The density, effective hole mass and minimum direct gap listed here for 11 crystals that contain potassium are calculated values (PBEsol, VASP).

```
crystal     structure  density (g/cm³)  hole mass (mₑ)  minimum direct gap (eV)
K2ZrO3           Pnma             3.42            2.32                      3.8
Cs2KLiCl4        P4mm             2.73            1.82                      4.1
KYZr2O6          Amm2             4.83            1.63                      4.1
K3ZnH5         I4/mcm             2.07            1.59                      3.6
KAgH2O2          Pma2             4.20            1.39                      1.3
KLaHf2O6         Amm2             7.68            1.33                      3.7
K3BrO           Pm-3m             2.55            1.17                      0.9
K4AgAuBi2        C2/m             5.30            1.16                      1.1
CsKScAgCl6     P4/nmm             3.32            0.84                      3.1
KYMgH6           P3m1             2.82            0.36                      2.2
CsKPb2Br6      P4/mmm             4.37            0.14                      1.4
```

Of all entries, K2ZrO3 reaches the largest effective hole mass, 2.32 mₑ, while CsKPb2Br6 has the smallest effective hole mass, 0.14 mₑ. A larger minimum direct gap generally goes with a larger effective hole mass here, though not in every case. An exception: CsKScAgCl6 has a larger minimum direct gap than KAgH2O2 (3.1 eV against 1.3 eV), yet its effective hole mass is smaller (0.84 mₑ against 1.39 mₑ). Averaged over the 5 crystals that contain oxygen, the effective hole mass is 1.57 mₑ, against 0.98 mₑ for the rest.